Here we collect density and band gap of 8 crystals of space group I-42m, each value calculated with PBEsol using VASP.

```
crystal     density (g/cm³)  band gap (eV)
LaYAl2O6              6.021            3.6
MgAg2GeS4             4.200            0.8
LaTi2O6               4.842            0.0
ZnAu2SnSe4            7.259            0.0
CdCu2SnSe4            5.810            0.0
KScNb2O6              5.079            0.0
KYNb2O6               5.505            0.0
KLaNb2O6              5.968            0.0
```

In this table the density and the band gap show no clear relation. Down one group of the periodic table the density increases step by step: KScNb2O6 5.079 g/cm³, KYNb2O6 5.505 g/cm³, KLaNb2O6 5.968 g/cm³. Measured band gaps are usually larger than those calculated with PBEsol.